The table below lists the volume per atom and Fermi velocity of 9 crystals of space group Pmm2 that contain gold, all calculated with PBEsol in the unnamed plane-wave code.

| crystal | volume per atom (Å³) | mean Fermi velocity (×10⁵ m/s) |
|---|---|---|
| Cu3Au | 12.94 | 8.5 |
| AuPd3 | 15.22 | 2.1 |
| CuAu3 | 15.82 | 10.6 |
| Au3Pd | 16.38 | 8.8 |
| Ag3Au | 16.74 | 11.4 |
| AgAu3 | 16.92 | 11.0 |
| InAu3 | 18.13 | 11.5 |
| Cd2AgAu | 18.15 | 13.3 |
| In3Au | 22.48 | 12.4 |

On the whole, the Fermi velocity goes up with the volume per atom: where the volume per atom is larger, the Fermi velocity is mostly higher too. The tendency does not hold for AuPd3 and Cu3Au. Although AuPd3 has a larger volume per atom (15.22 Å³ against 12.94 Å³), its Fermi velocity (2.1 ×10⁵ m/s) is lower than that of Cu3Au (8.5 ×10⁵ m/s). The volume per atom is largest for In3Au (22.48 Å³) and smallest for Cu3Au (12.94 Å³).